## Listing of formation energy, lattice parameter b, lattice parameter c and mean nearest-neighbour distance for crystals of space group Fmm2 that contain selenium

Below are 9 crystals of space group Fmm2 that contain selenium with their formation energy, lattice parameter b, lattice parameter c and mean nearest-neighbour distance, each calculated in SevenNet using SevenNet-l3i5.

| crystal | formation energy (eV/atom) | b (Å) | c (Å) | mean nearest-neighbour distance (Å) |
|---|---|---|---|---|
| ZnAg2GeSe2S2 | −0.334 | 7.9964 | 12.418 | 2.4007 |
| ZnAu2GeSe2S2 | −0.176 | 8.1130 | 12.113 | 2.4076 |
| Ga2In2Te3Se | −0.353 | 12.1336 | 12.025 | 2.7697 |
| Li2VSe2 | −0.799 | 8.5070 | 11.865 | 2.5044 |
| Li2ZnGeSe2S2 | −0.823 | 7.8618 | 11.729 | 2.3522 |
| Al4P2TeSe | −0.217 | 10.1005 | 11.158 | 2.4470 |
| ZnCu2GeSe2S2 | −0.403 | 7.8190 | 11.066 | 2.3370 |
| CdCu2SiSe2S2 | −0.449 | 7.9903 | 10.734 | 2.2974 |
| BaAg2GeSe2S2 | −0.751 | 10.0596 | 8.479 | 2.5231 |

Crystals with a larger lattice parameter b tend to have a larger mean nearest-neighbour distance as well. Compare Al4P2TeSe with Li2VSe2: the lattice parameter b of Al4P2TeSe is larger at 10.1005 Å (against 8.5070 Å), but its mean nearest-neighbour distance of 2.4470 Å is smaller than the 2.5044 Å of Li2VSe2.

The lattice parameter b ranges from 7.8190 Å for ZnCu2GeSe2S2 to 12.1336 Å for Ga2In2Te3Se. Going down the group, each step increases the lattice parameter b: ZnCu2GeSe2S2 7.8190 Å, ZnAg2GeSe2S2 7.9964 Å, ZnAu2GeSe2S2 8.1130 Å.